All 9 films with (100) faces in the table were run with revPBE in SIESTA 5.4.2, and the columns give maximum atomic spin moment and work function. All calculations start from structures already relaxed with PBEsol.

| crystal | crystal structure | film | max. spin moment of an atom (μB) | work function (eV) |
|---|---|---|---|---|
| NbFeO4(100) | Cmmm | 13.0 Å | 3.818 | 5.6 |
| Mg3Fe3H2F10(100) | – | 10 Å, H at the surface | 3.733 | 4.6 |
| MgFeF4(100) | – | 10 Å, F at the surface | 3.727 | 5.0 |
| Mg3Fe3Cl2F10(100) | – | 10 Å, Cl at the surface | 3.703 | 5.7 |
| Fe4Ni(100) | C2/m | 11.5 Å | 2.931 | 3.6 |
| FeCoNi(100) | I4mm | 4.9 Å | 2.904 | 3.9 |
| ZrTiCoSi2(100) | I-4m2 | 7.5 Å | 0.775 | 3.6 |
| NiCu(100) | C2/m | 12.1 Å | 0.341 | 4.8 |
| TiNbO4(100) | I-4m2 | 5.9 Å | 0.179 | 3.2 |

Crystals with a larger work function mostly have a larger maximum atomic spin moment as well, though not in every case. NiCu(100) goes against this: its work function is larger than that of Fe4Ni(100) (4.8 eV against 3.6 eV), yet its maximum atomic spin moment is smaller, 0.341 μB against 2.931 μB. If you take the 6 crystals that contain iron, their maximum atomic spin moment averages 3.469 μB, while the rest come to 0.432 μB.